# Table of density, density of states near the Fermi level and band gap for crystals that contain selenium

The table below gives the density, density of states near the Fermi level and band gap of 9 crystals that contain selenium. I calculated all values with r2SCAN in VASP.

| crystal | density (g/cm³) | DOS within 0.2 eV of the Fermi level (states/eV per atom) | band gap (eV) |
|---|---|---|---|
| Nb3Te5Se (Cm) | 7.191 | 0.569 | 0.0 |
| Ti5Se3S (Cm) | 5.277 | 0.717 | 0.0 |
| IrSe2 (rutile) | 9.310 | 1.131 | 0.0 |
| Zn2TeSe (R-3m) | 6.636 | 0.272 | 0.0 |
| Nb5Se3S (Cm) | 7.330 | 0.510 | 0.0 |
| Ni3Se4 (C2/m) | 7.033 | 0.554 | 0.0 |
| CoCu2SnSe4 (I-42m) | 5.692 | 0.084 | 0.0 |
| TaCdSe2 (P-6m2) | 8.010 | 0.550 | 0.0 |
| Hg4TeSeS2 (Pmmm) | 9.390 | 0.419 | 0.0 |

The density is highest for Hg4TeSeS2 and lowest for Ti5Se3S, with values of 9.390 g/cm³ and 5.277 g/cm³. Sorting the crystals by density does not bring their densities of states near the Fermi level into any recognizable pattern. IrSe2 and Hg4TeSeS2 are almost alike in density, at 9.310 g/cm³ and 9.390 g/cm³, while their density of states near the Fermi level differs clearly, being 1.131 states/eV per atom for IrSe2 and 0.419 states/eV per atom for Hg4TeSeS2.